Computed electron affinity and minimum direct gap for sheets that contain bismuth

For 13 sheets that contain bismuth, the electron affinity and minimum direct gap given here were obtained from LDA calculations carried out with PySCF. The geometries were taken from an earlier relaxation with PBE+D3(BJ).

| crystal | form | electron affinity (eV) | minimum direct gap (eV) |
|---|---|---|---|
| BiI3 | single layer | 4.323 | 2.51 |
| Bi2S3 | single layer | 4.938 | 1.40 |
| BiSbTe2Se | single layer | 4.641 | 1.06 |
| BiSbSe3 | single layer | 5.121 | 1.05 |
| Bi2Sb2Te5Se | single layer | 4.639 | 1.03 |
| BiSb3Te4Se2 | single layer | 4.544 | 1.00 |
| BiSbTe3 | single layer | 4.547 | 1.00 |
| Bi4Te3S3 | single layer | 5.321 | 0.72 |
| Bi4Te4SeS | 2 layers | 4.844 | 0.61 |
| Bi2Te3 | parallel, Te over a deeper Te | 4.662 | 0.58 |
| BiSb3Te6 | 2 layers | 4.618 | 0.46 |
| Bi2Te2Se | 3 layers | 4.863 | 0.38 |
| Bi3SbTe6 | 3 layers | 4.718 | 0.38 |

Across these entries, the electron affinity does not follow the minimum direct gap in any recognizable way.